**Comparison of crystals that contain nickel by net spin moment per atom and degree of spin polarisation near the Fermi level**

The table lists the net spin moment per atom and degree of spin polarisation near the Fermi level of 7 crystals that contain nickel, calculated with vdW-DF-C09 in SIESTA 5.4.2. Geometries come from a separate, earlier relaxation with PBEsol. The mean atomic mass requires no calculation, since the formula alone fixes it.

```
crystal,structure,mean atomic mass (u),net moment per atom (μB),degree of spin polarisation (%)
MnNi2Cu2,I4/mmm,59.9,0.75,42
MnGaNi2,I4/mmm,60.5,1.00,4
CoNi2Cu2,I4/mmm,60.7,0.49,67
Co2NiAg,R3m,71.1,0.95,64
Co3Ni2Ir,P-3m1,81.1,1.04,44
NiAgRh6,P-6m2,98.0,0.38,21
NiAgIr6,P-6m2,165.0,0.10,4
```

The net spin moment per atom and the degree of spin polarisation near the Fermi level show no clear relation in this table. Of the crystals listed, 3 contain cobalt. Their degree of spin polarisation near the Fermi level averages 58 %, that of the others 18 %.